The table gives calculated values for 9 films that contain silver. It shows the band gap and surface energy. We used PBEsol in VASP for all of them.

```
crystal          crystal structure   film  band gap (eV)  surface energy (J/m²)
Ag2GeS3(100)                Cmc2_1  5.8 Å            1.5                   0.21
InAgS2(11-20)                 P3m1  8.2 Å            0.9                   0.22
Li3AgPCl(11-20)                R3m  7.1 Å            1.8                   0.35
BaGaAg2(11-20)                R-3m  6.9 Å            0.0                   0.73
InAgO2(11-20)                 R-3m  9.8 Å            0.5                   0.94
Al6Ag(11-20)                   R-3  7.5 Å            0.0                   1.06
Al5Cu4Ag(010)                   Cm  6.1 Å            0.0                   1.35
LuYAgOs(110)                 F-43m  9.7 Å            0.0                   1.41
Hf2AgN3(11-20)                R-3m  4.9 Å            0.2                   2.24
```

In most cases, a larger band gap goes with a lower surface energy. There may be exceptions. The trend does not hold for Hf2AgN3(11-20) and BaGaAg2(11-20). Hf2AgN3(11-20) has a band gap of 0.2 eV and BaGaAg2(11-20) one of 0.0 eV. Still, the surface energy of Hf2AgN3(11-20) is higher: 2.24 J/m² against 0.73 J/m².